**Calculated change in volume per atom and maximum atomic spin moment for point defects in crystals that contain selenium**

Below are the change in volume per atom and maximum atomic spin moment of 19 point defects in crystals that contain selenium. The calculations used PBE+D3(BJ) as implemented in the unnamed plane-wave code.

```
crystal      crystal structure                                                                defect  change in volume (%)  max. spin moment of an atom (μB)
V2TeSeS2                  P3m1                                                                25% In                 5.392                              0.76
VWSe2S2                   P3m1                                            Nb-doped, cell of 24 atoms                 0.759                              0.67
Ti2VSe2S4                 P3m1                                            Sb-doped, cell of 36 atoms                 0.157                              0.96
Al2SeS                   P-6m2                                            As-doped, cell of 72 atoms                 0.009                              0.14
W4SeS7                    P3m1                                            Fe-doped, cell of 48 atoms                -0.229                              1.75
Mo4SeS7                   P3m1                                            Fe-doped, cell of 48 atoms                -0.308                              1.69
VPtTe2Se2                   Pm                                             P-doped, cell of 24 atoms                -0.517                              1.06
SiSeS                     Pban                                            As-doped, cell of 48 atoms                -0.557                              0.26
MnBi2Te2Se2                 Cm                                             S-doped, cell of 28 atoms                -0.598                              4.15
TaNb3Se4S4                P3m1                                             V-doped, cell of 36 atoms                -0.615                              0.91
W2SeS3                    P3m1    Fe-doped, +1% biaxial strain in the (0001) plane, cell of 24 atoms                -0.635                              1.80
Al3Tl3TeSe5                 Cm                                            Ti-doped, cell of 36 atoms                -0.674                              0.75
WMoSe2S2                 P-6m2                                             F-doped, cell of 24 atoms                -0.689                              0.22
ZrHf2Se5S                 P3m1                                            Nb-doped, cell of 63 atoms                -0.830                              0.34
SiSe2                     Ibam                                             P-doped, cell of 36 atoms                -0.859                              0.28
AlGaIn2Se3S               P3m1                                            Fe-doped, cell of 32 atoms                -1.093                              2.77
VSe2                 CdI2 type  As-doped, +1.5% biaxial strain in the (0001) plane, cell of 24 atoms                -1.420                              0.72
Sb2Te2Se                  R-3m                                                              12.5% Ti                -1.655                              0.68
ZrHf3Se3S5                  Cm                                             V-doped, cell of 24 atoms                -2.706                              1.08
```

The maximum atomic spin moment is largest for S-doped MnBi2Te2Se2, at 4.15 μB, and smallest for As-doped Al2SeS, at 0.14 μB. The maximum atomic spin moment does not follow the change in volume per atom in any clear way here.